### Table of volume per atom, density, minimum direct gap and effective electron mass for crystals of space group P4/nmm that contain oxygen

For 10 crystals of space group P4/nmm that contain oxygen, I computed the volume per atom, density, minimum direct gap and effective electron mass with VASP at the r2SCAN+D3(BJ) level, and the results are collected in the following table.

\begin{tabular}{lrrrr}
\hline
crystal & volume per atom (Å³) & density (g/cm³) & minimum direct gap (eV) & electron mass (mₑ) \\
\hline
BiBrO & 20.9 & 8.1 & 2.771 & 0.368 \\
BaO & 19.9 & 6.4 & 4.048 & 0.752 \\
PbO & 19.8 & 9.4 & 2.674 & 0.332 \\
BiClO & 18.5 & 7.8 & 3.425 & 0.361 \\
LaCuSeO & 17.8 & 6.9 & 1.854 & 0.554 \\
SrO & 16.3 & 5.3 & 4.243 & 0.416 \\
CdSnO2 & 15.9 & 6.9 & 1.333 & 0.463 \\
ZnSnO2 & 14.5 & 6.2 & 1.616 & 0.360 \\
MgSnO2 & 14.3 & 5.1 & 1.988 & 0.538 \\
LiHO & 8.2 & 1.6 & 5.082 & 0.688 \\
\hline
\end{tabular}

The volume per atom is largest for BiBrO and smallest for LiHO, with values of 20.9 Å³ and 8.2 Å³. Where one crystal has a larger volume per atom than another, its density is in most cases higher too. The tendency does not hold for BaO and BiClO. The volume per atom is 19.9 Å³ for BaO and 18.5 Å³ for BiClO, so it is larger for BaO, whereas the density of BaO (6.4 g/cm³) is lower than that of BiClO (7.8 g/cm³). In a crystal, density follows from two quantities: the mean atomic mass and the volume per atom, the first divided by the second. With u and Å³ as units, multiplication by 1.6605 converts this to g/cm³.